We ran PBE calculations in VASP 6.6.1 for 17 crystals of three elements. The table shows the resulting shear modulus and refractive index.

| crystal | structure | shear modulus (GPa) | long-wavelength refractive index |
|---|---|---|---|
| SiGe5N8 | F-43m | 171.87 | 2.59 |
| Si5PbC6 | P31m | 153.87 | 2.92 |
| HfSiO4 | Cmmm | 131.63 | 2.07 |
| GaAlN2 | Pmn2_1 | 112.45 | 2.27 |
| ZrGeO4 | Cmmm | 102.36 | 2.23 |
| Zr3GeO8 | C2/m | 95.42 | 2.25 |
| NaLuO2 | I4_1/amd | 70.26 | 1.91 |
| Sc2CdO4 | spinel | 56.63 | 2.14 |
| RbCdF3 | cubic perovskite | 22.77 | 1.55 |
| LiTaO3 | Cmcm | 21.72 | 1.79 |
| Ti2GeO6 | C2 | 14.72 | 1.83 |
| NaLiS | half-Heusler | 11.90 | 1.90 |
| K2ClF | P4/mmm | 11.43 | 1.45 |
| K3TlCl4 | Pm-3m | 8.66 | 1.67 |
| Rb8SeS3 | Pm-3m | 7.27 | 1.80 |
| K8Te3Se | Pm-3m | 7.12 | 1.86 |
| CsSrI3 | cubic perovskite | 6.02 | 1.76 |

A higher shear modulus tends to go with a higher refractive index. RbCdF3 and K8Te3Se break the trend. With 22.77 GPa, the shear modulus of RbCdF3 is higher than the 7.12 GPa of K8Te3Se. The refractive index of RbCdF3 is lower, though: 1.55 against 1.86. This also happens for HfSiO4 and Zr3GeO8. HfSiO4 has the higher shear modulus, 131.63 GPa compared with 95.42 GPa. Still, the refractive index of HfSiO4 is lower, 2.07 compared with 2.25. The highest shear modulus is found for SiGe5N8 (171.87 GPa), the lowest shear modulus for CsSrI3 (6.02 GPa). Crystals that contain silicon (3 of them) average 152.46 GPa in shear modulus, the rest 39.20 GPa.